Using UPET with PET-OMat-S, the surface energy and mean nearest-neighbour distance were calculated for 16 films that contain iridium, and the results are collected in the table below.

| crystal | crystal structure | film | surface energy (J/m²) | mean nearest-neighbour distance (Å) |
|---|---|---|---|---|
| BaIr2B2(101) | I4/mmm | 3.7 Å | 1.4 | 2.2783 |
| PtIrSi2(100) | Pmn2_1 | 7.1 Å | 1.8 | 2.3566 |
| IrRuSi4(11-20) | R-3m | 4.0 Å | 1.2 | 2.3751 |
| NiPd2IrGe2(001) | P-4m2 | 19.3 Å | 1.1 | 2.4819 |
| Co3IrRu2(10-10) | P-3m1 | 9.1 Å | 2.4 | 2.4841 |
| Al3NiRhIr(110) | P4mm | 8.4 Å | 1.7 | 2.5184 |
| Ni2CuIr(110) | Pmmm | 4.2 Å | 1.9 | 2.5196 |
| Al2CuIr(110) | Cmme | 10.8 Å | 1.5 | 2.5253 |
| LiIr3(100) | Imm2 | 4.0 Å | 2.5 | 2.5308 |
| Al2RhIr(110) | P4/mmm | 10.5 Å | 1.8 | 2.5541 |
| GaIr(110) | CsCl type | 8.7 Å | 1.1 | 2.5901 |
| IrSn(10-10) | NiAs type | 6.9 Å | 1.1 | 2.6391 |
| Ir5Ru(010) | C2/m | 12.1 Å | 2.9 | 2.6473 |
| Ir3W(10-11) | P6_3/mmc | 16.1 Å | 3.1 | 2.6814 |
| Zr2Ir(101) | I4/mcm | 6.4 Å | 1.7 | 2.6915 |
| In2Ir(110) | antifluorite | 11.2 Å | 0.9 | 2.7398 |

Among these crystals, the surface energy is highest for Ir3W(10-11) (3.1 J/m²) and lowest for In2Ir(110) (0.9 J/m²). No clear tendency links the mean nearest-neighbour distance to the surface energy in these results. The surface energy of Al2CuIr(110) is 1.5 J/m² and that of LiIr3(100) is 2.5 J/m², a clear difference, even though their mean nearest-neighbour distance is nearly the same (2.5253 Å and 2.5308 Å).